Formation energy and mean nearest-neighbour distance of crystals that contain titanium

For 7 crystals that contain titanium we calculated the formation energy and mean nearest-neighbour distance with r2SCAN, using VASP. The results are collected in the table below.

| crystal | structure | formation energy (eV/atom) | mean nearest-neighbour distance (Å) |
|---|---|---|---|
| ZrTiO4 | P-4m2 | -3.45 | 1.99 |
| ZrTi2GeO8 | I-42m | -3.05 | 1.87 |
| BaTi2PbO6 | Amm2 | -3.01 | 2.03 |
| TiWO5 | Pmn2_1 | -2.66 | 1.81 |
| ZrTiSnPb3O9 | Pm | -2.32 | 2.07 |
| TiNb3Al2Ru6 | P-3m1 | -0.69 | 2.66 |
| TiTaMoSi6 | P2 | -0.47 | 2.53 |

The table shows a positive tendency between formation energy and mean nearest-neighbour distance. A higher formation energy mostly comes with a larger mean nearest-neighbour distance. When TiWO5 and ZrTiO4 are compared, the tendency is reversed: TiWO5 has the higher formation energy, -2.66 eV/atom against -3.45 eV/atom, yet its mean nearest-neighbour distance is smaller, 1.81 Å against 1.99 Å. The 3 crystals that contain zirconium have a mean formation energy of -2.94 eV/atom. The others average -1.71 eV/atom. The highest formation energy in the table belongs to TiTaMoSi6, and the lowest formation energy belongs to ZrTiO4.

Keep in mind that these calculations say nothing about whether every crystal listed can actually be made. Some are known only on paper.